## Band gap and electron affinity for sheets that contain chlorine

Below are 8 sheets that contain chlorine with their band gap and electron affinity. All values come from LDA calculations run in GPAW. Structure relaxation was done earlier, with PBE+D3(BJ).

```
crystal	form	band gap (eV)	electron affinity (eV)
MgCl2	4 layers	5.349	2.861
MgZnCl4	4 layers	4.143	3.901
AlAgCl4	3 layers	2.690	3.924
ZnCdCl4	3 layers	3.618	4.458
CdCl2	5 layers	3.217	4.872
LiGaCl4	2 layers	3.040	4.902
BiClO	2 layers	2.454	5.013
CdHgCl4	2 layers	2.446	5.383
```

The electron affinity mostly runs against the band gap. A crystal whose band gap is larger usually has a smaller electron affinity. Compare CdCl2 and AlAgCl4: the band gap of CdCl2 is larger (3.217 eV against 2.690 eV), while its electron affinity of 4.872 eV is larger than the 3.924 eV of AlAgCl4. The mean electron affinity is 4.904 eV for the 3 crystals that contain cadmium and 4.120 eV for all others.